# Crystals of space group P6_3/mcm that contain silicon: calculated lattice parameter c and mean nearest-neighbour distance

The following table reports calculated values of the lattice parameter c and mean nearest-neighbour distance for 6 crystals of space group P6_3/mcm that contain silicon, obtained at the PET-OMat-S level in UPET.

| crystal | c (Å) | mean nearest-neighbour distance (Å) |
|---|---|---|
| Zr5Si3 | 5.571 | 2.75 |
| Nb5Si3 | 5.304 | 2.62 |
| Ta5Si3 | 5.233 | 2.61 |
| Ti5Si3 | 5.129 | 2.56 |
| Mo5Si3 | 5.059 | 2.52 |
| V5Si3 | 4.824 | 2.45 |

Of the crystals in the table, Zr5Si3 has the largest mean nearest-neighbour distance, at 2.75 Å, while V5Si3 has the smallest, at 2.45 Å. The mean nearest-neighbour distances and the lattice parameters c place the crystals in one and the same order. No monotonic trend in the mean nearest-neighbour distance appears along V5Si3 2.45 Å, Nb5Si3 2.62 Å, Ta5Si3 2.61 Å, a series in which only one element moves down its group.